Consider the 9 crystals with the half-Heusler structure in the table below, whose elastic constant C12, longitudinal speed of sound, Poisson's ratio and net spin moment per atom have been obtained from PBEsol calculations run in VASP.

```
crystal,C12 (GPa),longitudinal speed of sound (km/s),Poisson's ratio,net moment per atom (μB)
TiCoSb,92,5.871,0.2777,0.051
VNiSi,141,7.112,0.3105,0.291
VPtSi,168,5.189,0.3751,0.332
CoNiSi,168,5.502,0.4566,0.378
VNiP,159,6.210,0.3999,0.582
MnPtAs,134,3.995,0.4375,1.333
MnCoS,147,5.434,0.4432,1.333
DyPtBi,66,3.325,0.3126,1.616
TbNiSb,47,4.380,0.2555,2.000
```

Although the Poisson's ratio of VNiSi (0.3105) is close to that of DyPtBi (0.3126), the two crystals differ clearly in elastic constant C12, with 141 GPa and 66 GPa. There is a general tendency for the elastic constant C12 to be higher in crystals whose Poisson's ratio is higher, even if not every pair follows it. A case that runs against it is MnCoS, whose Poisson's ratio of 0.4432 exceeds the 0.3751 of VPtSi, while its elastic constant C12 of 147 GPa is lower than the value for VPtSi, 168 GPa. Taking the 3 crystals that contain silicon as one group, we find a mean elastic constant C12 of 159 GPa, and for all other crystals 108 GPa.